The table lists mean nearest-neighbour distance and density of states near the Fermi level for 18 films that contain palladium. I calculated every value with PBEsol, running VASP 6.6.1.

```
crystal           crystal structure                     film  mean nearest-neighbour distance (Å)  DOS within 0.2 eV of the Fermi level (states/eV per atom)
AgAuPdSn(100)                Pmn2_1                    9.4 Å                                 2.81                                                      0.419
LuPd3(111)               Cu3Au type                    6.9 Å                                 2.80                                                      0.565
LaInPd2(10-10)             P6_3/mmc                   12.0 Å                                 2.77                                                      0.621
AgPd(111)                         –   9 Å, Ag at the surface                                 2.74                                                      0.767
Au5Pd3Pt2(11-20)                  –   7 Å, Pt at the surface                                 2.70                                                      0.961
PdTe2(10-10)              CdI2 type                    7.0 Å                                 2.63                                                      0.268
PdIr(10-11)                    R-3m                    4.7 Å                                 2.61                                                      1.418
NiPdSn2(100)                 Pmn2_1                    5.8 Å                                 2.56                                                      0.574
Cu3Pd(001)                        –  14 Å, Pd at the surface                                 2.52                                                      0.463
PdPtSiGe(010)                Pmc2_1                   18.3 Å                                 2.44                                                      0.326
PdAs2(001)                        –   9 Å, As at the surface                                 2.44                                                      0.452
PdSi(100)                      Pnma                   13.9 Å                                 2.41                                                      0.378
PdPtSi(010)                    C2/m                    5.9 Å                                 2.40                                                      0.341
FeNiPd(010)                    Imm2                    3.5 Å                                 2.40                                                      1.321
CoNiPd(11-20)                  P3m1                    5.2 Å                                 2.38                                                      1.230
CoNi2Pd(001)                      –   9 Å, Co at the surface                                 2.38                                                      1.544
Co2Pd(110)                   I4/mmm                    3.7 Å                                 2.33                                                      1.292
NiPdSi2(010)                 P2_1/m                   10.2 Å                                 2.29                                                      0.374
```

In terms of mean nearest-neighbour distance, the range runs from 2.29 Å for NiPdSi2(010) up to 2.81 Å for AgAuPdSn(100). For these crystals, the mean nearest-neighbour distance does not follow the density of states near the Fermi level in any obvious way.